**Mean nearest-neighbour distance and band gap in a set of crystals that contain lithium**

For 10 crystals that contain lithium the calculated mean nearest-neighbour distance and band gap are given below. The calculations used PBE and were run in VASP 6.6.1.

\begin{tabular}{lrrr}
\hline
crystal & structure & mean nearest-neighbour distance (Å) & band gap (eV) \\
\hline
LiScCoH5 & P4/nmm & 1.72 & 0.20 \\
Li4TiO4 & Cmcm & 1.89 & 4.60 \\
Li2NbSbO6 & Amm2 & 1.91 & 1.46 \\
NaLiFe2O4 & P2/m & 2.04 & 0.00 \\
Li7Au2N3 & R-3m & 2.05 & 0.22 \\
Li2WSnS6 & R3 & 2.40 & 0.60 \\
LiCuPd2 & Heusler & 2.60 & 0.00 \\
Li4Mg8GaAg3 & Pm-3m & 2.88 & 0.00 \\
Li2Mg & I4/mmm & 2.93 & 0.00 \\
Li2CdPb & Heusler & 2.97 & 0.00 \\
\hline
\end{tabular}

A pair close in mean nearest-neighbour distance but not in band gap is Li4TiO4 and Li2NbSbO6: mean nearest-neighbour distance 1.89 Å and 1.91 Å, band gap 4.60 eV and 1.46 eV. Broadly, a larger mean nearest-neighbour distance comes with a smaller band gap in this table, although the pattern is not strict.

Li2NbSbO6 and LiScCoH5 go against this tendency. Li2NbSbO6 has the larger mean nearest-neighbour distance (1.91 Å against 1.72 Å), yet its band gap is larger (1.46 eV against 0.20 eV). For the 3 entries that contain oxygen, the mean band gap is 2.02 eV. The remaining entries give 0.15 eV.

As is usual for PBE, the calculated band gaps are likely to be smaller than measured ones.